**Computed band gap, volume per atom and formation energy across crystals that contain yttrium**

The table lists the band gap, volume per atom and formation energy of 11 crystals that contain yttrium, calculated with PBEsol in VASP 6.6.1. Measured band gaps are usually larger than those calculated with PBEsol.

| crystal | structure | band gap (eV) | volume per atom (Å³) | formation energy (eV/atom) |
|---|---|---|---|---|
| LuYO3 | P2_1/m | 4.3 | 12.70 | -3.705 |
| LaYAl2O6 | R3 | 4.0 | 11.69 | -3.191 |
| La2YAg3O6 | C2/m | 2.9 | 17.96 | -2.266 |
| YScN2 | Fd-3m | 0.0 | 12.72 | -1.939 |
| Y2Al3BN6 | Cm | 2.0 | 11.65 | -1.224 |
| YCo2Ge2 | I4/mmm | 0.0 | 15.25 | -0.686 |
| Y2Fe3Ru3Si4 | P2/m | 0.0 | 14.67 | -0.653 |
| YAlAs2 | P3m1 | 0.9 | 27.76 | -0.578 |
| YIn5N6 | P31m | 0.5 | 15.85 | -0.290 |
| Y2Mg | R32 | 0.0 | 28.21 | 0.036 |
| YNbMo4 | F-43m | 0.0 | 17.90 | 0.100 |

Splitting the table, the 3 crystals that contain oxygen give a mean band gap of 3.7 eV, and the rest give 0.4 eV. The band gap and the formation energy broadly run in opposite directions: crystals with a larger band gap generally have a lower formation energy. Compare YAlAs2 with YScN2: the band gap is 0.9 eV against 0.0 eV, so larger for YAlAs2, while the formation energy of YAlAs2 is higher, -0.578 eV/atom against -1.939 eV/atom. YIn5N6 and YCo2Ge2 also run against the tendency. The band gap of YIn5N6 is larger (0.5 eV versus 0.0 eV), but its formation energy is higher than that of YCo2Ge2 (-0.290 eV/atom versus -0.686 eV/atom).